### Point defects in crystals that contain phosphorus: calculated distance to the site's neighbours and change in volume per atom

We calculated the distance to the site's neighbours and change in volume per atom of 12 point defects in crystals that contain phosphorus with r2SCAN, using VASP, and the results are collected in the following table.

| crystal | crystal structure | defect | mean distance to neighbours (Å) | change in volume (%) |
|---|---|---|---|---|
| NbP | I4_1md | Hf-doped, cell of 36 atoms | 2.58 | 0.7 |
| ZrCuSiP | P4/nmm | Zn-doped, cell of 32 atoms | 2.49 | 0.7 |
| LaRu2P2 | I4/mmm | 25% Ag | 2.47 | 3.6 |
| AlGa6As5P2 | R3m | 25% Se | 2.53 | 2.5 |
| AlGaAsP | R3m | Si-doped, cell of 28 atoms | 2.35 | -0.8 |
| CdP2 | I4_122 | 12.5% Ag | 2.56 | -0.9 |
| In6As5P | P3m1 | Sb-doped, cell of 48 atoms | 2.76 | 0.9 |
| K4Na4AsPCl2 | Pm | Te-doped, cell of 24 atoms | 3.38 | 2.5 |
| YP | rock salt | 25% Zr | 2.78 | -5.9 |
| B3AsP2 | Imm2 | Sn-doped, cell of 30 atoms | 2.21 | 1.8 |
| LiLaCdP2 | Pmmm | 16.7% Ga | 2.75 | -0.7 |
| AlPS4 | I-4 | 12.5% Ge | 2.21 | 0.4 |

Those 3 crystals that contain aluminium show a mean distance to the site's neighbours of 2.36 Å, whereas the others show 2.66 Å. The change in volume per atom and the distance to the site's neighbours appear to be unrelated in this table.